### Computed band gap, mean nearest-neighbour distance and density for a set of crystals of space group R-3m that contain iodine

All entries in the table below, the band gap, mean nearest-neighbour distance and density of 10 crystals of space group R-3m that contain iodine, are results of calculations with PBEsol performed in VASP 6.6.1.

```
crystal	band gap (eV)	mean nearest-neighbour distance (Å)	density (g/cm³)
Au2IN3	0.0	2.129	9.47
Cs2Cd2I3Br3	0.0	3.070	4.98
Ca2IN	2.2	2.670	4.15
CuAgI2	0.0	2.857	7.27
CsICl2	2.2	2.809	4.00
Sr2AsI	1.3	3.168	4.50
KICl2	2.1	2.755	3.14
Sr2IN	1.8	2.833	5.02
Pb2IN	0.0	2.787	9.26
RbICl2	2.1	2.782	3.63
```

In this set, no crystal exceeds Au2IN3 in density (9.47 g/cm³), and none falls below KICl2 (3.14 g/cm³). On the whole, the density is lower in crystals whose band gap is larger, although not in every case. A counterexample is provided by Ca2IN and KICl2. With a band gap of 2.2 eV, Ca2IN lies above KICl2 at 2.1 eV, but its density, at 4.15 g/cm³, is higher than the 3.14 g/cm³ found for KICl2. For the 3 crystals that contain chlorine, the density averages 3.59 g/cm³. The other crystals in the table average 6.38 g/cm³.